**Crystals that contain tantalum: computed volume per atom and elastic constant C33**

We calculate the volume per atom and elastic constant C33 of 13 crystals that contain tantalum with MACE-MPA-0, using MACE 0.3.16, and collect the results in the table below.

| crystal | structure | volume per atom (Å³) | C33 (GPa) |
|---|---|---|---|
| Ta4CBr | P4mm | 17.00 | 190.3 |
| Ba3Ta2PbO9 | P-3m1 | 16.47 | 161.3 |
| TaW2Mo | P4/mmm | 16.36 | 533.5 |
| TaCo6Ge6 | P6/mmm | 13.00 | 396.9 |
| TaNbAg2O6 | P4/m | 12.68 | 371.9 |
| Li2Ta2PbO7 | I4/mmm | 12.45 | 105.6 |
| Na2Li2TaNb3O12 | R3 | 11.90 | 187.5 |
| Ta2NbVC3 | R3m | 11.76 | 337.1 |
| HfTaNbC3 | I4mm | 11.68 | 673.7 |
| Ta5NbN6 | P-62m | 11.17 | 530.6 |
| Na2TaAsO6 | R-3 | 11.07 | 277.8 |
| Li4TaNbVBiO12 | R3 | 10.98 | 196.1 |
| TaMn2B6 | P6/mmm | 8.06 | 264.9 |

- The volume per atom does not follow the elastic constant C33 in any clear way across these crystals.
- The volume per atom spans from 8.06 Å³ for TaMn2B6 to 17.00 Å³ for Ta4CBr.
- Ta4CBr and Na2Li2TaNb3O12 have nearly the same elastic constant C33 (190.3 GPa and 187.5 GPa), but clearly different values of the volume per atom (17.00 Å³ and 11.90 Å³).